This table gives calculated Poisson's ratio, elastic constant C12, elastic constant C44 and mean nearest-neighbour distance for 10 crystals that contain yttrium. The calculations used MACE-MPA-0 and were run in MACE.

| crystal | Poisson's ratio | C12 (GPa) | C44 (GPa) | mean nearest-neighbour distance (Å) |
|---|---|---|---|---|
| Cs2YAuI6 (P4/mmm) | 0.2554 | 10 | 4.0 | 3.205 |
| YZn (CsCl type) | 0.2680 | 44 | 42.5 | 3.097 |
| YSc2Al2P5 (R3m) | 0.2767 | 59 | 44.7 | 2.601 |
| PaBa2YO6 (Fm-3m) | 0.2828 | 71 | 54.0 | 2.380 |
| LuY3Zr4Hf8 (P-6m2) | 0.2915 | 66 | 38.3 | 3.170 |
| YScGaN3 (P3m1) | 0.3030 | 123 | 74.5 | 2.254 |
| LaYAl2O6 (R3) | 0.3123 | 105 | 41.2 | 2.023 |
| YPtBi (half-Heusler) | 0.3226 | 62 | 33.4 | 2.917 |
| YGaO3 (R32) | 0.3348 | 128 | 53.5 | 2.090 |
| Y2Mg3Sb4 (P-43m) | 0.4412 | 32 | 1.8 | 2.965 |

On the whole, the mean nearest-neighbour distance drops as the elastic constant C12 rises, though not in every case. The tendency does not hold for LuY3Zr4Hf8 and YSc2Al2P5. With 66 GPa, LuY3Zr4Hf8 has a higher elastic constant C12 than YSc2Al2P5 (59 GPa), while its mean nearest-neighbour distance, 3.170 Å, is larger than that of YSc2Al2P5 (2.601 Å). The largest mean nearest-neighbour distance belongs to Cs2YAuI6 (3.205 Å), the smallest mean nearest-neighbour distance to LaYAl2O6 (2.023 Å).